### Table of degree of spin polarisation near the Fermi level, density of states near the Fermi level and net spin moment per atom for crystals that contain palladium

Listed here are 6 crystals that contain palladium with their degree of spin polarisation near the Fermi level, density of states near the Fermi level and net spin moment per atom. The values come from calculations with vdW-DF2, run in SIESTA. Relaxed structures served as input, obtained beforehand with PBE. The mean atomic mass is not a calculated result. It follows from the chemical formula.

```
crystal,structure,degree of spin polarisation (%),mean atomic mass (u),DOS within 0.2 eV of the Fermi level (states/eV per atom),net moment per atom (μB)
NiPd,P-3m1,76.4,82.56,1.93,0.5
Ni4Pd,Immm,81.2,68.24,1.66,0.6
CoPd,R-3m,77.3,82.68,1.13,1.1
Co4Pd,Immm,75.1,68.43,1.10,1.4
Fe4Pd,I4/mmm,71.2,65.96,0.91,2.2
CoPd,P-3m1,62.7,82.68,0.85,1.0
```

In this set the degree of spin polarisation near the Fermi level is highest for Ni4Pd (81.2 %) and lowest for CoPd (P-3m1) (62.7 %). In most cases, a crystal whose degree of spin polarisation near the Fermi level is higher also has a higher density of states near the Fermi level. Compared with NiPd, Ni4Pd has a higher degree of spin polarisation near the Fermi level, 81.2 % against 76.4 %. Even so, its density of states near the Fermi level of 1.66 states/eV per atom is lower than that of NiPd, 1.93 states/eV per atom.